**Results for gallium-doped crystals: distance to the site's neighbours, change in volume per atom, maximum atomic spin moment and maximum gap near the Fermi level**

We calculated the distance to the site's neighbours, change in volume per atom, maximum atomic spin moment and maximum gap near the Fermi level of 8 gallium-doped crystals with PBEsol in the unnamed plane-wave code and give the results in the table.

| crystal | crystal structure | defect | mean distance to neighbours (Å) | change in volume (%) | max. spin moment of an atom (μB) | max. gap near the Fermi level (eV) |
|---|---|---|---|---|---|---|
| ZnSnF6 | R-3 | Ga-doped, cell of 32 atoms | 1.9111 | −3.870 | 0.09 | 3.830 |
| ZrO2 | P4_2/nmc | Ga-doped, cell of 24 atoms | 1.8864 | −1.239 | 0.12 | 3.974 |
| SnSiO4 | C222_1 | Ga-doped, cell of 24 atoms | 1.8284 | −0.720 | 0.12 | 3.009 |
| TiZnO3 | R-3 | Ga-doped, cell of 40 atoms | 2.0278 | −0.226 | 0.10 | 2.968 |
| Mg4NiO5 | C2/m | Ga-doped, cell of 50 atoms | 2.0300 | 0.682 | 1.44 | 1.025 |
| CaGe2O5 | Pbam | Ga-doped, cell of 32 atoms | 1.9214 | 0.880 | 0.17 | 2.909 |
| SiO2 | I-42d | Ga-doped, cell of 48 atoms | 1.8166 | 2.177 | 0.11 | 5.525 |
| MgSiO3 | Cmcm | Ga-doped, cell of 30 atoms | 1.9585 | 3.025 | 0.09 | 4.482 |

Knowing the change in volume per atom of a crystal in this set says little about its maximum gap near the Fermi level. The change in volume per atom is largest for Ga-doped MgSiO3 (3.025 %) and smallest for Ga-doped ZnSnF6 (−3.870 %).